Crystals of space group F-43m that contain oxygen: lattice parameter a and minimum direct gap

The table lists lattice parameter a and minimum direct gap for 10 crystals of space group F-43m that contain oxygen, calculated with r2SCAN in the unnamed plane-wave code. The mean atomic mass is not calculated but follows from the formula.

| crystal | mean atomic mass (u) | a (Å) | minimum direct gap (eV) |
|---|---|---|---|
| BaLaAgTeO6 | 60.8 | 8.361 | 0.8 |
| HgSO4 | 49.4 | 8.432 | 2.5 |
| LaTiAlPbO6 | 51.7 | 7.721 | 3.1 |
| BaSrHfPbO6 | 70.7 | 8.398 | 3.1 |
| BaNaLaTeO6 | 52.3 | 8.177 | 3.6 |
| HfTiO4 | 48.4 | 8.654 | 4.6 |
| SrCaZrSnO6 | 43.4 | 8.165 | 4.7 |
| HfSiO4 | 45.1 | 8.197 | 5.4 |
| CaSO4 | 22.7 | 8.482 | 5.7 |
| BeSO4 | 17.5 | 7.074 | 6.8 |

The largest lattice parameter a belongs to HfTiO4, at 8.654 Å. The smallest lattice parameter a belongs to BeSO4, at 7.074 Å. The lattice parameter a does not follow the minimum direct gap in any clear way here.